# Calculated elastic constant C11, bulk modulus and lattice parameter a for crystals with the rock-salt structure

None of the numbers in this table were measured. They are the elastic constant C11, bulk modulus and lattice parameter a of 15 crystals with the rock-salt structure, computed with MACE-MPA-0 in MACE 0.3.16.

| crystal | C11 (GPa) | bulk modulus (GPa) | a (Å) |
|---|---|---|---|
| NaF | 76 | 38 | 4.74 |
| InSb | 104 | 46 | 6.12 |
| LaSb | 119 | 50 | 6.56 |
| YSb | 139 | 58 | 6.22 |
| ScSb | 151 | 66 | 5.89 |
| GeS | 156 | 71 | 5.46 |
| CdS | 113 | 71 | 5.51 |
| ScSe | 187 | 72 | 5.46 |
| TiP | 308 | 114 | 4.93 |
| ThS | 265 | 114 | 5.72 |
| ThN | 292 | 170 | 5.19 |
| InN | 275 | 171 | 4.69 |
| GeO | 276 | 181 | 4.79 |
| TiN | 543 | 242 | 4.24 |
| VN | 497 | 290 | 4.07 |

Crystals with a higher elastic constant C11 tend to have a higher bulk modulus as well. The tendency does not hold everywhere. Compared with InN, TiP has a higher elastic constant C11 (308 GPa against 275 GPa) but a lower bulk modulus (114 GPa against 171 GPa). The 4 crystals that contain nitrogen have a mean bulk modulus of 218 GPa, while the rest average 80 GPa. Along ScSb 66 GPa, YSb 58 GPa, LaSb 50 GPa, which differ only in one element taken from successive rows of the same group, the bulk modulus decreases throughout. The highest bulk modulus belongs to VN (290 GPa), while NaF has the lowest (38 GPa).